**Calculated change in volume per atom, density of states near the Fermi level, substitution energy and distance to the site's neighbours of phosphorus-doped crystals**

The following table gives calculated values of the change in volume per atom, density of states near the Fermi level, substitution energy and distance to the site's neighbours for 6 phosphorus-doped crystals. All calculations were carried out with LDA in the unnamed plane-wave code.

```
crystal    crystal structure                                                            defect  change in volume (%)  DOS within 0.4 eV of the Fermi level (states/eV per atom)  substitution energy (eV)  mean distance to neighbours (Å)
Ba2IrO4               I4/mmm                                         P-doped, cell of 35 atoms                 3.154                                                        0.5                      5.15                           2.2142
TaCr3CN3                P3m1                                         P-doped, cell of 32 atoms                 3.110                                                        0.5                      0.56                           2.2702
Co2B                  I4/mcm                                         P-doped, cell of 24 atoms                 2.814                                                        1.1                     -0.18                           2.1698
NbSiC2                P6_3mc                                         P-doped, cell of 32 atoms                 2.194                                                        0.4                      0.17                           2.3436
ZrHfAs3Se               Cmm2  P-doped, +3% biaxial strain in the (110) plane, cell of 24 atoms                -0.304                                                        0.2                      0.00                           2.8015
Si3Ge4Sn                P3m1                                         P-doped, cell of 32 atoms                -0.532                                                        0.1                     -0.08                           2.4927
```

Of all the crystals listed, P-doped Ba2IrO4 had the highest substitution energy and P-doped Co2B the lowest. The substitution energy and the change in volume per atom went largely together: a higher substitution energy usually came with a larger change in volume per atom. An exception was found in P-doped ZrHfAs3Se and P-doped Co2B. Although the substitution energy was higher for P-doped ZrHfAs3Se (0.00 eV) than for P-doped Co2B (-0.18 eV), the change in volume per atom of P-doped ZrHfAs3Se was smaller: -0.304 % against 2.814 %. Energies of the neutral defects were calculated for atoms exchanged with the pure elements.